**A table of outward shift of the neighbours and maximum shift of a host atom for point defects in crystals that contain tungsten**

We report the outward shift of the neighbours and maximum shift of a host atom of 17 point defects in crystals that contain tungsten, calculated at the PBEsol level with VASP.

```
crystal      crystal structure                                                           defect  mean outward shift of neighbours (Å)  max. shift of a host atom (Å)
CsW3O9                  P6/mmm                        O vacancy (4-fold site), cell of 25 atoms                                  0.46                           0.82
Ti3WO8                    Cmmm                        O vacancy (site 3 of 3), cell of 23 atoms                                 -0.10                           0.40
HfTi2WO8                  Cmm2                        O vacancy (site 3 of 4), cell of 23 atoms                                 -0.22                           0.31
HfWO5                     Pmma                               Hf-on-W antisite, cell of 28 atoms                                  0.11                           0.31
WSiC2                     P3m1                 Si-on-W antisite (site 1 of 2), cell of 32 atoms                                 -0.22                           0.27
W3TeS5                       –                 W vacancy (next to 6 S), sheet, cell of 26 atoms                                  0.01                           0.23
MgZnW2O8                    P2                 Zn-on-W antisite (site 1 of 2), cell of 24 atoms                                  0.08                           0.14
ZrWN2                      P-6                                      N vacancy, cell of 35 atoms                                 -0.03                           0.12
NbWMoSi6                  Fmm2  Si vacancy (next to 3 Mo, 1 Nb, 5 Si and 1 W), cell of 26 atoms                                  0.00                           0.12
Ag3Ir3W4Mo2                 Pm  Mo vacancy (next to 4 Ag, 4 Ir, 1 Mo and 3 W), cell of 23 atoms                                 -0.02                           0.11
Ti2Al9W                 P4/mmm                       Al vacancy (site 4 of 4), cell of 23 atoms                                 -0.02                           0.11
WMo3Si8                   C2/m                       Si vacancy (site 2 of 4), cell of 35 atoms                                 -0.02                           0.11
W2MoN3                   P-6m2               N vacancy (next to 3 Mo and 3 W), cell of 23 atoms                                 -0.02                           0.10
WMo3N4                   P-3m1                                      W vacancy, cell of 31 atoms                                  0.00                           0.10
ZrW2               cubic Laves                                      W vacancy, cell of 23 atoms                                 -0.08                           0.08
NbW3Mo3                    R3m                                     Nb vacancy, cell of 27 atoms                                 -0.03                           0.03
Pt6WMo2                   C2/m                               W-on-Mo antisite, cell of 27 atoms                                  0.00                           0.01
```

Within this table, maximum shift of a host atom gives little indication of outward shift of the neighbours.